**Density of states near the Fermi level and volume per atom for a set of crystals of space group P3m1**

This table records the density of states near the Fermi level and volume per atom calculated for 9 crystals of space group P3m1. VASP was used with optB86b-vdW throughout.

```json
[
  {"crystal": "GaIn2Sb2As", "DOS within 0.2 eV of the Fermi level (states/eV per atom)": 0.102, "volume per atom (Å³)": 31.264},
  {"crystal": "HfTeSe", "DOS within 0.2 eV of the Fermi level (states/eV per atom)": 0.194, "volume per atom (Å³)": 27.403},
  {"crystal": "Si2Ge2SnC", "DOS within 0.2 eV of the Fermi level (states/eV per atom)": 0.286, "volume per atom (Å³)": 18.290},
  {"crystal": "InCuAgPd", "DOS within 0.2 eV of the Fermi level (states/eV per atom)": 0.334, "volume per atom (Å³)": 16.629},
  {"crystal": "TaVC", "DOS within 0.2 eV of the Fermi level (states/eV per atom)": 0.387, "volume per atom (Å³)": 12.368},
  {"crystal": "Sn2Se3S", "DOS within 0.2 eV of the Fermi level (states/eV per atom)": 0.436, "volume per atom (Å³)": 24.195},
  {"crystal": "TaWMoP3", "DOS within 0.2 eV of the Fermi level (states/eV per atom)": 0.464, "volume per atom (Å³)": 14.893},
  {"crystal": "TaWMoN3", "DOS within 0.2 eV of the Fermi level (states/eV per atom)": 0.465, "volume per atom (Å³)": 10.392},
  {"crystal": "TaWMoAs3", "DOS within 0.2 eV of the Fermi level (states/eV per atom)": 0.540, "volume per atom (Å³)": 16.618}
]
```

Where the volume per atom was larger, the density of states near the Fermi level was usually lower. Sn2Se3S and InCuAgPd went against this. With a volume per atom of 24.195 Å³, Sn2Se3S exceeded InCuAgPd, at 16.629 Å³, yet the density of states near the Fermi level of Sn2Se3S was 0.436 states/eV per atom and thus higher than the 0.334 states/eV per atom of InCuAgPd.

Whether every crystal listed can actually be made was not shown by these calculations. Some exist only on paper.